The table lists the band gap, Poisson's ratio and Debye temperature of 16 crystals with the half-Heusler structure that contain antimony, calculated with PBEsol in Quantum ESPRESSO.

| crystal | band gap (eV) | Poisson's ratio | elastic Debye temperature (K) |
|---|---|---|---|
| NaSrSb | 1.6 | 0.27 | 201.3 |
| ZrIrSb | 1.4 | 0.30 | 317.7 |
| TiCoSb | 1.1 | 0.28 | 426.1 |
| ZrCoSb | 1.1 | 0.26 | 405.8 |
| TaFeSb | 0.9 | 0.29 | 371.0 |
| LiZnSb | 0.8 | 0.25 | 288.6 |
| ScPtSb | 0.7 | 0.30 | 299.6 |
| NbFeSb | 0.5 | 0.30 | 407.2 |
| NbRuSb | 0.3 | 0.33 | 347.5 |
| VFeSb | 0.3 | 0.34 | 375.7 |
| VRuSb | 0.2 | 0.37 | 310.6 |
| MgPdSb | 0.0 | 0.34 | 267.2 |
| NbCoSb | 0.0 | 0.33 | 355.9 |
| MgPtSb | 0.0 | 0.34 | 246.8 |
| TiFeSb | 0.0 | 0.34 | 339.0 |
| TiNiSb | 0.0 | 0.30 | 380.2 |

The series VFeSb 0.3 eV, NbFeSb 0.5 eV, TaFeSb 0.9 eV replaces one element by the next one down its group, and each replacement raises the band gap. In most cases, where the Poisson's ratio is higher, the band gap is smaller. Compare VFeSb and TiNiSb: the first has the higher Poisson's ratio, 0.34 against 0.30, but its band gap is larger, 0.3 eV against 0.0 eV.